# Surface energy and mean nearest-neighbour distance of films with (110) faces that contain nickel

In this section I turn to 13 films with (110) faces that contain nickel. Their surface energy and mean nearest-neighbour distance, as listed below, come from calculations with PET-OMat-S that I carried out in UPET.

| crystal | crystal structure | film | surface energy (J/m²) | mean nearest-neighbour distance (Å) |
|---|---|---|---|---|
| NiPtSiGe(110) | Pmm2 | 4.7 Å | 0.5 | 2.3562 |
| NiAs2(110) | fluorite | 8.3 Å | 0.5 | 2.4293 |
| NiSiGe(110) | half-Heusler | 9.8 Å | 0.9 | 2.3696 |
| Sc5NiAg4(110) | P4/mmm | 9.3 Å | 1.0 | 2.7783 |
| LiNi2Sn(110) | Heusler | 6.4 Å | 1.1 | 2.4846 |
| NbInNi2(110) | P4/mmm | 4.4 Å | 1.2 | 2.5030 |
| Hf2NiRu(110) | P4/mmm | 6.7 Å | 1.7 | 2.6934 |
| Al2CoNi(110) | P4/mmm | 4.1 Å | 1.8 | 2.4808 |
| Co3Ni2Ru(110) | Pmmm | 4.1 Å | 2.0 | 2.4110 |
| FeNiPt2(110) | P4/mmm | 7.7 Å | 2.1 | 2.6227 |
| Fe2NiCu(110) | P4/mmm | 3.6 Å | 2.2 | 2.4192 |
| TiNiSi(110) | half-Heusler | 9.9 Å | 2.3 | 2.3518 |
| FeNi(110) | P4/mmm | 3.5 Å | 2.4 | 2.4376 |

Between surface energy and mean nearest-neighbour distance the table shows no evident connection.